Below are 9 crystals that contain oxygen with their effective electron mass, formation energy and minimum direct gap. Each value was calculated in VASP with MS0.

```
crystal            electron mass (mₑ)  formation energy (eV/atom)  minimum direct gap (eV)
SrTaNO2 (P4mm)                   0.52                     −2.4836                      2.0
BaTaNO2 (P4mm)                   0.52                     −2.4710                      2.1
LuGaO3 (R-3c)                    0.38                     −2.7584                      4.3
Mg3Zn2O5 (R-3m)                  0.31                     −2.2959                      3.4
YGaO3 (R-3c)                     0.51                     −2.8696                      4.6
Ca2SiGeO6 (Fm-3m)                0.29                     −2.6733                      2.7
ScGaO3 (R-3c)                    1.42                     −2.7183                      4.3
Ba2SiGeO6 (Fm-3m)                0.10                     −2.4643                      0.4
LiScO2 (P6_3/mmc)                0.59                     −3.0778                      4.4
```

Sorting by formation energy roughly reverses the order by minimum direct gap. Crystals with a higher formation energy mostly have a smaller minimum direct gap. Compare Mg3Zn2O5 and SrTaNO2. Mg3Zn2O5 has the higher formation energy, −2.2959 eV/atom against −2.4836 eV/atom. But its minimum direct gap is larger, 3.4 eV against 2.0 eV. YGaO3 has the largest minimum direct gap in the table, 4.6 eV. Ba2SiGeO6 has the smallest minimum direct gap, 0.4 eV.